### Computed mean nearest-neighbour distance, refractive index at 589 nm and density for a set of crystals of three elements

The entries of the following table give the mean nearest-neighbour distance, refractive index at 589 nm and density of 8 crystals of three elements, as computed with TM in VASP.

\begin{tabular}{lrrr}
\hline
crystal & mean nearest-neighbour distance (Å) & refractive index at 589 nm & density (g/cm³) \\
\hline
Ca4H3F5 (P-43m) & 2.35 & 1.689 & 2.7 \\
CaHF (half-Heusler) & 2.35 & 1.740 & 2.5 \\
Ca4H7F (P-43m) & 2.34 & 2.006 & 2.0 \\
ZrGeO3 (cubic perovskite) & 2.23 & 3.462 & 5.1 \\
HfGeO3 (cubic perovskite) & 2.20 & 3.406 & 7.4 \\
GeSnO3 (cubic perovskite) & 2.18 & 3.072 & 6.1 \\
TiGeO3 (cubic perovskite) & 2.09 & 3.640 & 4.8 \\
GeSiO3 (cubic perovskite) & 1.94 & 2.871 & 5.4 \\
\hline
\end{tabular}

Among all entries, the highest refractive index at 589 nm is found for TiGeO3 and the lowest refractive index at 589 nm for Ca4H3F5, with values of 3.640 and 1.689 respectively. The refractive index at 589 nm and the mean nearest-neighbour distance broadly move in opposite directions. Where the refractive index at 589 nm is higher, the mean nearest-neighbour distance is usually smaller. Comparing ZrGeO3 with GeSiO3 shows a departure from the tendency: ZrGeO3 has the higher refractive index at 589 nm (3.462 versus 2.871) but the larger mean nearest-neighbour distance (2.23 Å versus 1.94 Å). For TiGeO3 3.640, ZrGeO3 3.462, HfGeO3 3.406, each step down the group of the varying element lowers the refractive index at 589 nm.